## Lattice parameter c and lattice parameter b of crystals of space group Ama2 that contain tellurium from calculation

The lattice parameter c and lattice parameter b shown in the table for 6 crystals of space group Ama2 that contain tellurium are not measured but computed, using PBEsol as implemented in GPAW 26.7.0. The column for mean atomic mass stands apart from the rest, because it is determined by the formula rather than obtained from the calculations.

```
crystal         c (Å)  b (Å)  mean atomic mass (u)
CdCu2SnTeSe3  11.6352  8.348                 90.34
ZnCu2GeTe4    11.8908  8.454                 96.94
CdCu2SiTe4    12.0312  8.540                 97.25
Zn2AlCuTe4    12.0559  8.515                 91.46
GaAgTe2       12.3177  8.816                108.20
GaInHgTe4     12.3602  8.621                127.93
```

On the whole, the lattice parameter b and the mean atomic mass rise together: where the lattice parameter b is larger, the mean atomic mass is mostly higher too, with some exceptions. Zn2AlCuTe4 and ZnCu2GeTe4 run against this tendency. Zn2AlCuTe4 has the larger lattice parameter b (8.515 Å against 8.454 Å), while its mean atomic mass of 91.46 u is lower than the 96.94 u of ZnCu2GeTe4. Of all the crystals in the table, GaAgTe2 has the largest lattice parameter b, at 8.816 Å, whereas CdCu2SnTeSe3 has the smallest lattice parameter b, at 8.348 Å.